## Table of crystals that contain magnesium with minimum optical phonon frequency and formation energy

We calculate minimum optical phonon frequency and formation energy for 18 crystals that contain magnesium with PET-OMAD-S, running UPET 0.3.1, and list the results below.

```
crystal                min. optical phonon at Γ (cm⁻¹)  formation energy (eV/atom)
CaMg2AsN (P4/mmm)                                  -87                       -0.91
MgTaOs2C4 (P4mm)                                   -25                        0.56
Mg2Cd2HgTe5 (R3m)                                   14                       -0.51
Mg2Zn3Hg3S8 (P3m1)                                  18                       -0.71
MgHg3Se2S2 (Cm)                                     19                       -0.45
MgCd5Se3S3 (P3m1)                                   22                       -0.71
MgCd2TeS2 (P3m1)                                    34                       -0.73
NaMg2AlTe4 (I-42m)                                  36                       -0.71
Mg2Zn2Te3S (Cm)                                     39                       -0.70
CsKMgSe2 (P-4m2)                                    57                       -0.86
Mg3SbP (Pmm2)                                       70                       -0.44
MgSnTeSe (R3m)                                      75                       -0.67
MgTa3 (Pm-3n)                                       78                        0.30
Mg2HgAsP (P3m1)                                     90                       -0.36
Li2MgSb (P4/mmm)                                   126                       -0.43
MgZn2Cu (P4/mmm)                                   130                       -0.08
MgPtSb (half-Heusler)                              137                       -0.69
Mg4HfN4 (P-43m)                                    196                       -0.84
```

Comparing the formation energy with the minimum optical phonon frequency across the table reveals no clear pattern. Among these crystals, MgTaOs2C4 shows the highest formation energy (0.56 eV/atom), while CaMg2AsN shows the lowest (-0.91 eV/atom).

We write imaginary phonon frequencies as negative values in the table. A structure with one of them is not stable in this form.